For 13 crystals of space group Cm, the table gives the band gaps that vdW-DF-C09 calculations in SIESTA yield. PBE+D3(BJ) provides the relaxed crystal structures that these calculations start from. Unlike the other columns, the mean atomic mass comes from the formula alone, not from the calculations.

| crystal | mean atomic mass (u) | band gap (eV) |
|---|---|---|
| VFeTe2S2 | 71.02 | 0.00 |
| WMoSe4 | 99.28 | 0.84 |
| W2SeS3 | 90.47 | 0.87 |
| NbWMoS6 | 62.78 | 0.00 |
| Sn4Se5S3 | 80.49 | 0.60 |
| Hf2TiTe3Se3 | 113.84 | 0.00 |
| WMo3S8 | 60.68 | 0.78 |
| NbMoS4 | 52.85 | 0.00 |
| HfPt2Se5S | 110.62 | 0.15 |
| Pt3TeSe4S | 117.86 | 0.00 |
| Hf2TeSe3 | 120.25 | 0.00 |
| Bi2Sb2Te3Se3 | 128.12 | 0.23 |
| WSeS | 98.29 | 0.91 |

In this table, the band gap and the mean atomic mass show no clear relation. The mean band gap is 0.68 eV among the 5 crystals that contain tungsten, compared with 0.12 eV among the others.

The results do not tell us whether each of these crystals can be made. Some are known only on paper.